### Computed values for films with (11-20) faces: surface energy and mean nearest-neighbour distance

Using MACE-MPA-0 as implemented in MACE, the surface energy and mean nearest-neighbour distance were computed for 15 films with (11-20) faces. The table summarizes these values.

| crystal | crystal structure | film | surface energy (J/m²) | mean nearest-neighbour distance (Å) |
|---|---|---|---|---|
| Al2PN(11-20) | P3m1 | 5.2 Å | 0.82 | 1.968 |
| In3AsPN(11-20) | P3m1 | 4.0 Å | 0.32 | 2.322 |
| Ga2CO(11-20) | P3m1 | 10.0 Å | 0.73 | 1.936 |
| ZrTe(11-20) | NiAs type | 7.4 Å | 0.79 | 2.852 |
| V6Mo(11-20) | R-3 | 16.7 Å | 2.94 | 2.513 |
| CaZn2SbAs(11-20) | P3m1 | 8.5 Å | 0.53 | 2.675 |
| Co2Cu(11-20) | CdI2 type | 6.2 Å | 2.16 | 2.404 |
| K2PtC2(11-20) | P-3m1 | 7.6 Å | 0.35 | 2.066 |
| ZnSiN2(11-20) | P3m1 | 6.1 Å | 1.02 | 1.762 |
| SnPb2Se3(11-20) | P-3m1 | 4.3 Å | 0.15 | 2.810 |
| CuCl(11-20) | wurtzite | 7.7 Å | -0.01 | 2.263 |
| NiPdBi2(11-20) | P-3m1 | 6.4 Å | 0.71 | 2.675 |
| MgZnCdO3(11-20) | P3m1 | 9.3 Å | 1.26 | 2.070 |
| InNiAuSn(11-20) | P3m1 | 8.4 Å | 0.77 | 2.598 |
| FeCo(11-20) | WC type | 5.0 Å | 2.27 | 2.416 |

Knowing the mean nearest-neighbour distance of a crystal in this table does not allow a reliable guess at its surface energy. Among the crystals in the table, V6Mo(11-20) has the highest surface energy, at 2.94 J/m², and CuCl(11-20) the lowest, at -0.01 J/m².